Crystals that contain lithium and their calculated densities of states near the Fermi level

The table below lists the densities of states near the Fermi level of 9 crystals that contain lithium, calculated at the LDA level with Quantum ESPRESSO. All calculations were carried out on structures that had been relaxed beforehand using PBE. The mean atomic mass is not a calculated result but follows directly from the chemical formula.

\begin{tabular}{lrrr}
\hline
crystal & structure & DOS within 0.2 eV of the Fermi level (states/eV per atom) & mean atomic mass (u) \\
\hline
LiLaAg & P-6m2 & 1.0 & 85 \\
LiGa2Ru & Heusler & 0.4 & 62 \\
Li3In2 & R-3m & 0.2 & 50 \\
NaLiAl2Se4 & P4/mmm & 0.4 & 50 \\
LiFePd2O4 & C2/m & 0.5 & 42 \\
LiZn & Fd-3m & 0.3 & 36 \\
Li4MoO4 & I4/m & 0.3 & 21 \\
Li4NbO4 & I4/m & 0.0 & 21 \\
Li2F & CdI2 type & 0.1 & 11 \\
\hline
\end{tabular}

The density of states near the Fermi level is highest for LiLaAg (1.0 states/eV per atom) and lowest for Li4NbO4 (0.0 states/eV per atom). A higher density of states near the Fermi level is mostly found in crystals whose mean atomic mass is also higher. Not all pairs follow the trend. For LiGa2Ru, the mean atomic mass is higher than for LiFePd2O4 (62 u against 42 u), while the density of states near the Fermi level of LiGa2Ru (0.4 states/eV per atom) is lower than that of LiFePd2O4 (0.5 states/eV per atom).